**Calculated band gap and volume per atom of crystals that contain cadmium**

Consider the following 8 crystals that contain cadmium. Their band gap and volume per atom were calculated using the unnamed plane-wave code at the r2SCAN+SOC level, and the results are given in the table.

| crystal | band gap (eV) | volume per atom (Å³) |
|---|---|---|
| Cd2Cu (antifluorite) | 0.00 | 19.95 |
| CdPbSe2 (P4/mmm) | 0.00 | 26.19 |
| CaCd2 (P6/mmm) | 0.00 | 25.82 |
| LaCd (CsCl type) | 0.00 | 30.38 |
| CdPbS2 (P4/mmm) | 0.00 | 23.43 |
| CdPtTeSe (P4/mmm) | 0.00 | 22.27 |
| ZnCd2HgSe4 (Cm) | 0.58 | 27.30 |
| ZnCdSe2 (Cm) | 1.25 | 25.66 |

Setting the volume per atom against the band gap, we find no consistent pattern in these crystals. CaCd2 and ZnCdSe2 have almost the same volume per atom, 25.82 Å³ and 25.66 Å³, but clearly different band gaps: 0.00 eV and 1.25 eV. The largest volume per atom in the table belongs to LaCd, at 30.38 Å³, and the smallest to Cd2Cu, at 19.95 Å³.